For 6 crystals of space group Im-3m that contain silicon, the table gives volume per atom and Young's modulus. The values come from PBEsol calculations run in VASP.

```
crystal      volume per atom (Å³)  Young's modulus (GPa)
AlRu4Si3                    12.42                 320.96
Ru3OsSi4                    12.43                 324.87
RuOs3Si4                    12.61                 354.34
Al3Ru4Si                    12.87                 317.08
Ca12Si3SnO4                 20.66                 122.79
Ca12SiSn3O4                 21.44                 117.56
```

- On the whole, Young's modulus runs against volume per atom: where the volume per atom is larger, the Young's modulus tends to be lower.
- Compare RuOs3Si4 with AlRu4Si3. RuOs3Si4 has the larger volume per atom, 12.61 Å³ against 12.42 Å³, and still its Young's modulus of 354.34 GPa is higher than the 320.96 GPa of AlRu4Si3.
- The Young's modulus is highest for RuOs3Si4 and lowest for Ca12SiSn3O4, at 354.34 GPa and 117.56 GPa respectively.